Point defects in crystals that contain silicon, calculated maximum atomic spin moment and gap between filled and empty levels

For 10 point defects in crystals that contain silicon, the table gives the maximum atomic spin moment and gap between filled and empty levels, as calculated with r2SCAN in the unnamed plane-wave code.

```
crystal	crystal structure	defect	max. spin moment of an atom (μB)	gap between filled and empty levels (eV)
Si5GeN8	R-3m	Si vacancy (6-fold site), cell of 27 atoms	0.5	0.00
SiS2	–	6.25% Ga, sheet	0.1	0.00
Th2SiGeO8	I-4m2	In-doped, cell of 48 atoms	0.0	0.00
CaCdSi2O6	C2/c	Cd vacancy, cell of 39 atoms	0.3	0.00
MgSiO3	R-3	Au-doped, cell of 70 atoms	0.5	0.00
Si	Cmcm	Co-doped, cell of 60 atoms	1.0	0.30
ZrSiO4	I4_1/amd	H-doped, cell of 36 atoms	0.2	0.60
Y2Si2O7	C2/m	V-doped, cell of 33 atoms	0.8	0.82
Mg2SiO4	Cmc2_1	B-doped, cell of 42 atoms	0.6	1.31
HfSiO4	I4_1/amd	Ru-doped, cell of 48 atoms	2.6	1.39
```

- Range of the maximum atomic spin moment: from 0.0 μB for In-doped Th2SiGeO8 to 2.6 μB for Ru-doped HfSiO4.
- Maximum atomic spin moment and gap between filled and empty levels mostly rise together: a larger maximum atomic spin moment usually means a larger gap between filled and empty levels.
- Counterexample: the Si vacancy in Si5GeN8 and H-doped ZrSiO4. Maximum atomic spin moment: 0.5 μB and 0.2 μB. Gap between filled and empty levels: 0.00 eV and 0.60 eV. So the Si vacancy in Si5GeN8 has the larger maximum atomic spin moment and yet the smaller gap between filled and empty levels.